# Minimum optical phonon frequency, bulk modulus, Young's modulus and density of crystals of space group Cm

For this table I ran UPET 0.3.1 with PET-OMAD-S on 10 crystals of space group Cm and took their minimum optical phonon frequency, bulk modulus, Young's modulus and density from the output.

```
crystal     min. optical phonon at Γ (cm⁻¹)  bulk modulus (GPa)  Young's modulus (GPa)  density (g/cm³)
In7Sb4As3                                34                  45                   53.1            5.666
Al4SbAs3                                 59                  62                   86.3            3.874
ZnHgS2                                   22                  66                   60.4            6.211
In4AsP3                                  49                  62                   77.2            4.990
TaNbP2                                  125                 189                  255.8            8.986
SiGe9                                    70                  67                  101.7            5.042
YSc2InN4                                 99                 178                  274.6            5.899
Ga6Sb5P                                  39                  52                   71.2            5.439
In4Sb2AsP                                32                  48                   56.7            5.517
Hg6TeSe2S3                               12                  50                   35.4            7.865
```

The density ranges from 3.874 g/cm³ for Al4SbAs3 up to 8.986 g/cm³ for TaNbP2. I looked for a trend between density and bulk modulus, but the values look scattered. If I take only the 4 crystals that contain arsenic, the density averages 5.012 g/cm³. The others average 6.574 g/cm³.